## Results for crystals that contain molybdenum: formation energy, density, mean nearest-neighbour distance and density of states near the Fermi level

I ran PBEsol calculations in VASP 6.6.1 for 7 crystals that contain molybdenum, and the table gives the resulting formation energy, density, mean nearest-neighbour distance and density of states near the Fermi level.

| crystal | structure | formation energy (eV/atom) | density (g/cm³) | mean nearest-neighbour distance (Å) | DOS within 0.2 eV of the Fermi level (states/eV per atom) |
|---|---|---|---|---|---|
| Mo2As2O | R-3m | -0.182 | 6.08 | 2.11 | 0.696 |
| NbMoBr2N2 | P-6m2 | -0.103 | 6.78 | 2.36 | 0.891 |
| MnMoAsP | P3m1 | -0.447 | 7.61 | 2.36 | 0.594 |
| VCrMo2N4 | P-6m2 | -0.838 | 8.14 | 2.06 | 0.464 |
| Nb7Mo | Pm-3 | 0.089 | 8.84 | 2.65 | 1.349 |
| Mo3Ge | P6_3/mmc | -0.009 | 10.00 | 2.70 | 0.667 |
| Ta2WMo | Immm | -0.086 | 16.21 | 2.75 | 0.695 |

Of all the crystals in the table, Nb7Mo came out with the highest formation energy, 0.089 eV/atom, while VCrMo2N4 came out with the lowest formation energy, -0.838 eV/atom. There was a general tendency for a larger mean nearest-neighbour distance to go with a higher formation energy. This did not hold for Ta2WMo compared with Nb7Mo. With a larger mean nearest-neighbour distance of 2.75 Å against 2.65 Å, Ta2WMo still had a lower formation energy, -0.086 eV/atom against 0.089 eV/atom.